Maximum atomic spin moment, change in volume per atom and distance to the site's neighbours across manganese-doped crystals that contain germanium

Tabulated are calculated maximum atomic spin moment, change in volume per atom and distance to the site's neighbours (PBEsol, GPAW) for 9 manganese-doped crystals that contain germanium.

| crystal | crystal structure | defect | max. spin moment of an atom (μB) | change in volume (%) | mean distance to neighbours (Å) |
|---|---|---|---|---|---|
| SiGe3Sn4 | P3m1 | Mn-doped, +3% biaxial strain in the (0001) plane, cell of 32 atoms | 3.4 | -1.6 | 2.6347 |
| GeSn | R-3m | Mn-doped, cell of 28 atoms | 3.2 | -3.9 | 2.5219 |
| SiGe7 | Cm | Mn-doped, cell of 32 atoms | 3.1 | 0.2 | 2.3992 |
| SiGe2 | Imm2 | Mn-doped, cell of 30 atoms | 3.1 | 0.1 | 2.4016 |
| SiGe5 | C222_1 | Mn-doped, cell of 24 atoms | 3.0 | 0.3 | 2.3941 |
| SiGe | Cm | Mn-doped, cell of 30 atoms | 3.0 | 0.1 | 2.3946 |
| SiGe3 | C2/m | Mn-doped, cell of 32 atoms | 3.0 | 0.2 | 2.3816 |
| WGe2 | I4/mmm | Mn-doped, cell of 27 atoms | 1.1 | -0.9 | 2.6761 |
| MoSiGe | I4mm | Mn-doped, cell of 27 atoms | 0.6 | -1.1 | 2.6206 |

Where the change in volume per atom is larger, the distance to the site's neighbours is usually smaller. The trend does not hold for Mn-doped WGe2 and Mn-doped GeSn: with a larger change in volume per atom (-0.9 % against -3.9 %), Mn-doped WGe2 has a larger distance to the site's neighbours (2.6761 Å against 2.5219 Å). The distance to the site's neighbours ranges from 2.3816 Å for Mn-doped SiGe3 to 2.6761 Å for Mn-doped WGe2.